# Calculated mean nearest-neighbour distance and bulk modulus for crystals of two elements

Below are mean nearest-neighbour distance and bulk modulus of 8 crystals of two elements. None of the values is measured. They were computed in VASP 6.6.1 with BLYP.

| crystal | structure | mean nearest-neighbour distance (Å) | bulk modulus (GPa) |
|---|---|---|---|
| TiAl | P4/mmm | 2.85 | 103 |
| AlSb | wurtzite | 2.74 | 42 |
| InP | wurtzite | 2.63 | 48 |
| GaP | wurtzite | 2.42 | 65 |
| MoB2 | P6/mmm | 1.99 | 271 |
| WB2 | P6/mmm | 1.98 | 287 |
| BP | wurtzite | 1.98 | 148 |
| LaB6 | Pm-3m | 1.88 | 165 |

For mean nearest-neighbour distance, TiAl leads with 2.85 Å. LaB6 comes last with 1.88 Å. The trend is negative. A higher bulk modulus usually comes with a smaller mean nearest-neighbour distance. The trend fails for TiAl and InP. By bulk modulus, TiAl is ahead: 103 GPa against 48 GPa. By mean nearest-neighbour distance, the result is larger for TiAl: 2.85 Å against 2.63 Å.